The values of gap between filled and empty levels, maximum shift of a host atom and outward shift of the neighbours shown here for 11 point defects in crystals that contain oxygen were obtained from calculations with PBEsol, run in VASP.

```
crystal     crystal structure                                                                         defect  gap between filled and empty levels (eV)  max. shift of a host atom (Å)  mean outward shift of neighbours (Å)
MgZnO2                   R-3m  Zn-on-Mg antisite, +2.4% biaxial strain in the (0001) plane, cell of 28 atoms                                      1.97                           0.02                                  0.02
LaAl2BiO6               I-42m                                            La-on-Bi antisite, cell of 40 atoms                                      3.27                           0.03                                  0.00
Na2AlGaO4                  Pc                                            Al-on-Ga antisite, cell of 32 atoms                                      3.37                           0.09                                 -0.07
Mg2TiGeO6                  R3                              Ge-on-Mg antisite (site 2 of 2), cell of 40 atoms                                      1.26                           0.12                                  0.08
Li2TaNbO6                  R3                                     Li vacancy (site 1 of 2), cell of 39 atoms                                      0.00                           0.13                                  0.10
K2Sn2O3                 I2_13                                                    K vacancy, cell of 27 atoms                                      0.00                           0.21                                  0.15
ScInCu2O4               P-3m1                                            In-on-Cu antisite, cell of 32 atoms                                      0.48                           0.21                                  0.15
BaSrMgTeO6              F-43m                                                   Te vacancy, cell of 39 atoms                                      0.00                           0.22                                  0.03
WMoO6                    P4mm           W vacancy, −1.6% biaxial strain in the (001) plane, cell of 31 atoms                                      0.00                           0.45                                  0.07
LaYNb2O8                   C2                              La-on-Nb antisite (site 2 of 2), cell of 24 atoms                                      0.36                           0.55                                  0.39
SnO2                 I4_1/amd                                                   Sn vacancy, cell of 29 atoms                                      0.00                           0.63                                  0.22
```

Crystals with a larger maximum shift of a host atom tend to have a smaller gap between filled and empty levels, though not in every case. The comparison of the La-on-Nb antisite in LaYNb2O8 with the Li vacancy in Li2TaNbO6 runs against the tendency: the maximum shift of a host atom of the La-on-Nb antisite in LaYNb2O8 is larger (0.55 Å against 0.13 Å), whereas its gap between filled and empty levels is larger (0.36 eV against 0.00 eV).